Computed maximum shift of a host atom and defect formation energy of point defects in crystals that contain rhenium

The table below holds calculated values of maximum shift of a host atom and defect formation energy for 12 point defects in crystals that contain rhenium. All of them come from PET-OMAD-S runs in UPET 0.3.1.

| crystal | crystal structure | defect | max. shift of a host atom (Å) | defect formation energy (eV) |
|---|---|---|---|---|
| NbReMoS6 | – | S vacancy (next to 2 Mo and 1 Nb), sheet, cell of 26 atoms | 0.072 | 2.82 |
| TaRe | Cmmm | Re-on-Ta antisite, cell of 32 atoms | 0.038 | 0.19 |
| Re | hcp | H interstitial, cell of 49 atoms | 0.043 | 0.07 |
| Re2C | P6_3/mmc | Re vacancy, cell of 23 atoms | 0.105 | 4.46 |
| Hf9Re4O3 | P6_3/mmc | Re interstitial, cell of 33 atoms | 0.104 | 0.89 |
| Re7B3 | P6_3mc | Re interstitial, cell of 41 atoms | 2.256 | 8.19 |
| ReMo | R-3m | Re-on-Mo antisite, cell of 32 atoms | 0.019 | -0.80 |
| Ru3Re | P6_3/mmc | Re-on-Ru antisite, cell of 24 atoms | 0.015 | -0.03 |
| NbReSi | P-62m | Re vacancy, cell of 26 atoms | 0.398 | 0.97 |
| TaReTe2S2 | Imm2 | S-on-Re antisite, cell of 24 atoms | 0.261 | 2.23 |
| Re3MoTe4S4 | R3m | S-on-Re antisite, cell of 48 atoms | 0.233 | 2.69 |
| NbReSi4 | C2/m | Nb vacancy, cell of 35 atoms | 0.075 | 3.76 |

The defect formation energy peaks at 8.19 eV for the Re interstitial in Re7B3 and bottoms out at -0.80 eV for the Re-on-Mo antisite in ReMo. The table shows a tendency for the defect formation energy to increase with the maximum shift of a host atom.

The Re vacancy in NbReSi and the Nb vacancy in NbReSi4 go against this tendency: the Re vacancy in NbReSi has the larger maximum shift of a host atom (0.398 Å against 0.075 Å), yet its defect formation energy is lower (0.97 eV against 3.76 eV). The tendency fails again for the Re interstitial in Hf9Re4O3 against the S vacancy in NbReMoS6. With 0.104 Å, the Re interstitial in Hf9Re4O3 has a larger maximum shift of a host atom than the S vacancy in NbReMoS6 with 0.072 Å, while its defect formation energy, 0.89 eV, is lower than the 2.82 eV of the S vacancy in NbReMoS6.